## Crystals that contain scandium: Young's modulus and transverse speed of sound

For 10 crystals that contain scandium, the Young's modulus and transverse speed of sound were calculated with r2SCAN in VASP 6.6.1. The values are given below.

\begin{tabular}{lrr}
\hline
crystal & Young's modulus (GPa) & transverse speed of sound (km/s) \\
\hline
Sc3AlN4 (R-3m) & 383 & 6.1 \\
YSc4N5 (I4/m) & 367 & 5.8 \\
YSc2N3 (I4/mmm) & 349 & 5.5 \\
Sc3GaN4 (C2/m) & 337 & 5.3 \\
ScAlO3 (R3c) & 279 & 5.2 \\
YScAlN3 (P3m1) & 306 & 5.0 \\
Y2ScGaN4 (P2/m) & 253 & 4.2 \\
Sc3GaO (Pm-3m) & 178 & 4.0 \\
Sc3PbC (Pm-3m) & 195 & 3.6 \\
YScO3 (Pmn2\_1) & 175 & 3.6 \\
\hline
\end{tabular}

The transverse speed of sound and the Young's modulus tend to increase together. ScAlO3 and YScAlN3 run against this. ScAlO3 has the higher transverse speed of sound (5.2 km/s against 5.0 km/s), but its Young's modulus, 279 GPa, is lower than the 306 GPa of YScAlN3.